# Phonon-limited resistivity at 300 K, elastic constant C12, mean nearest-neighbour distance and transverse speed of sound across crystals of space group I4_1/amd, computed values

The values in the table are computed ones: the phonon-limited resistivity at 300 K, elastic constant C12, mean nearest-neighbour distance and transverse speed of sound of 7 crystals of space group I4_1/amd, from PBEsol runs in the unnamed code.

| crystal | resistivity from phonons at 300 K (μΩ cm) | C12 (GPa) | mean nearest-neighbour distance (Å) | transverse speed of sound (km/s) |
|---|---|---|---|---|
| TaB2 | 8.3 | 207 | 1.99 | 4.18 |
| HfTiC2 | 17.2 | 109 | 2.20 | 4.42 |
| HfNbC2 | 21.3 | 106 | 2.26 | 4.45 |
| Sc2N | 74.6 | 66 | 2.20 | 4.63 |
| MoB2 | 25.2 | 200 | 1.97 | 4.82 |
| ZrTiC2 | 20.0 | 112 | 2.20 | 5.34 |
| TiNbC2 | 16.8 | 111 | 2.17 | 5.82 |

The mean nearest-neighbour distance and the elastic constant C12 broadly run against each other here. Where the mean nearest-neighbour distance is larger, the elastic constant C12 is mostly lower. An example that breaks the trend is TaB2, which has a larger mean nearest-neighbour distance than MoB2 (1.99 Å and 1.97 Å) but an elastic constant C12 that is higher (207 GPa and 200 GPa). The elastic constant C12 spans the range from 66 GPa for Sc2N to 207 GPa for TaB2. If we split the table into the 4 crystals that contain carbon and the rest, the mean elastic constant C12 comes out at 110 GPa and 158 GPa respectively.